### Calculated volume per atom and transverse speed of sound of crystals that contain scandium

For 9 crystals that contain scandium, the volume per atom and transverse speed of sound were obtained from PBEsol calculations carried out with the unnamed code, and the results are collected in the following table.

| crystal | volume per atom (Å³) | transverse speed of sound (km/s) |
|---|---|---|
| Sc3GaN4 (Pmmm) | 10.8 | 5.31 |
| Sc3GaInN5 (Imm2) | 11.1 | 4.48 |
| GdYSc2O6 (Pmn2_1) | 12.2 | 3.81 |
| ScGa2N3 (Imm2) | 12.3 | 3.51 |
| ScAl2InN4 (P-42m) | 12.5 | 3.92 |
| ScVMo2 (P2/m) | 15.7 | 2.60 |
| Sc2Ga4FeGe2 (I4/mmm) | 16.7 | 2.74 |
| Sc2GaCu (P4/mmm) | 17.4 | 2.94 |
| Y3Sc2InP6 (P3m1) | 20.4 | 3.36 |

As a rule, those crystals whose volume per atom is larger have a transverse speed of sound that is lower. An exception is Y3Sc2InP6 compared with ScVMo2. Its volume per atom is larger: 20.4 Å³ versus 15.7 Å³. Its transverse speed of sound is higher: 3.36 km/s versus 2.60 km/s. The transverse speed of sound ranges from 2.60 km/s for ScVMo2 to 5.31 km/s for Sc3GaN4. Averaged over the 4 crystals that contain nitrogen, the transverse speed of sound is 4.30 km/s. For the remaining crystals the average is 3.09 km/s.